The table lists the distance to the site's neighbours and substitution energy of 12 point defects in crystals that contain tantalum, calculated with PET-OMat-S in UPET 0.3.1.

```
crystal    crystal structure                                                                defect  mean distance to neighbours (Å)  substitution energy (eV)
TaB2                  P6/mmm                                            Ti-doped, cell of 24 atoms                             2.41                      -1.6
ZrTaNb2N4               P3m1                                            Ti-doped, cell of 32 atoms                             2.20                      -1.1
TaRuSb          half-Heusler                                            Ir-doped, cell of 24 atoms                             2.71                      -0.4
TiTaSi4                 F222                                            Zr-doped, cell of 36 atoms                             2.90                       0.2
TaCo6Mo               P4/mmm                                            Re-doped, cell of 32 atoms                             2.51                       0.3
Ta4SeS                     –                                      P-doped, sheet, cell of 24 atoms                             2.58                       0.3
TaCo4Ir                F-43m                                            Rh-doped, cell of 24 atoms                             2.43                       0.3
Mg2TaPt3              P4/mmm                                            Zn-doped, cell of 24 atoms                             2.81                       0.4
TaW5Mo2                   Pm                                            Fe-doped, cell of 32 atoms                             2.74                       1.0
TaSiC2                  P3m1  In-doped, +1.5% biaxial strain in the (0001) plane, cell of 32 atoms                             2.24                       1.9
TaSnS4                     –                                     Bi-doped, sheet, cell of 36 atoms                             2.79                       2.4
LaTi2TaO8              I-4m2                                            Sb-doped, cell of 36 atoms                             1.97                       6.8
```

Of all the entries, Sb-doped LaTi2TaO8 has the highest substitution energy, at 6.8 eV. The lowest substitution energy, -1.6 eV, is found for Ti-doped TaB2. No clear link between the distance to the site's neighbours and the substitution energy appears in these data. All defects are neutral. Their energies refer to atoms exchanged with the pure elements.